Below you find the mean nearest-neighbour distance, formation energy and degree of spin polarisation near the Fermi level of 16 crystals of space group Cmmm that contain platinum. None of these values were measured. They were calculated with PBEsol in VASP.

| crystal | mean nearest-neighbour distance (Å) | formation energy (eV/atom) | degree of spin polarisation (%) |
|---|---|---|---|
| Fe4Co5Pt | 2.39 | 0.074 | 64.1 |
| FeNi2Pt | 2.56 | -0.082 | 60.7 |
| MnCo2Pt5 | 2.67 | -0.120 | 5.2 |
| Fe3Ni2Pt | 2.50 | -0.111 | 39.3 |
| MnNi5Pt2 | 2.55 | -0.110 | 42.5 |
| Co2NiPt3 | 2.60 | -0.086 | 54.4 |
| Fe4Co2NiPt | 2.46 | -0.023 | 55.8 |
| MnNi2Pt3Ru2 | 2.61 | 0.024 | 1.6 |
| Co3Cu2Pt | 2.43 | 0.194 | 70.2 |
| TiPt2 | 2.72 | -0.889 | 21.0 |
| Ni5Pd2Pt | 2.54 | 0.008 | 71.6 |
| MnPt7 | 2.71 | -0.156 | 21.7 |
| Al4CoPtRu2 | 2.54 | -0.764 | 4.5 |
| CrPt5 | 2.70 | -0.168 | 39.7 |
| CoNi2Pt | 2.54 | -0.018 | 68.8 |
| Mn3Zn4Pt | 2.61 | -0.074 | 47.7 |

The formation energy is highest for Co3Cu2Pt. Its value is 0.194 eV/atom. The formation energy is lowest for TiPt2. Its value is -0.889 eV/atom. The degree of spin polarisation near the Fermi level and the formation energy tend to move together. Where the degree of spin polarisation near the Fermi level is higher, the formation energy is usually higher too. A few crystals may not follow this. Take MnNi5Pt2 and MnNi2Pt3Ru2 as a counterexample. Their degree of spin polarisation near the Fermi level values are 42.5 % and 1.6 %. Their formation energy values are -0.110 eV/atom and 0.024 eV/atom. So MnNi5Pt2 has the higher degree of spin polarisation near the Fermi level, but its formation energy is lower.